Crystals that contain rhodium: mean nearest-neighbour distance, bulk modulus and elastic constant C44

The table lists mean nearest-neighbour distance, bulk modulus and elastic constant C44 for 16 crystals that contain rhodium, calculated with MACE-MPA-0 in MACE 0.3.16.

```
crystal              mean nearest-neighbour distance (Å)  bulk modulus (GPa)  C44 (GPa)
Al4CoPtRh2 (P4/mmm)                                 2.56               199.1       96.7
Y2ZnRh (P4/mmm)                                     3.01                79.5       32.1
TaRh3 (Cu3Au type)                                  2.76               282.8      176.7
CuRh2Te4 (spinel)                                   2.60                78.8       20.8
Sr3Rh2O7 (I4/mmm)                                   2.15               123.8       47.0
Co2NiRh (P3m1)                                      2.49               212.6       77.5
Ni2Pd2Rh3 (R3m)                                     2.63               210.9       83.3
NiRh2Ru (P3m1)                                      2.58               260.1       99.5
AlCo2Rh (R-3m)                                      2.52               176.6       78.7
MgRh2O4 (spinel)                                    2.04               155.0       47.8
AlRhRu (P3m1)                                       2.58               231.9       89.4
Co3Rh2Ru (P3m1)                                     2.53               238.7       91.6
Co2RhRu (R-3m)                                      2.60               230.7      113.1
Al3CoRh (P3m1)                                      2.48               140.8       74.3
Al7Rh3WMo (P312)                                    2.63               158.6       72.4
Zn2RhRu (Heusler)                                   2.62               149.5       99.8
```

From these data, no systematic connection between elastic constant C44 and mean nearest-neighbour distance can be stated.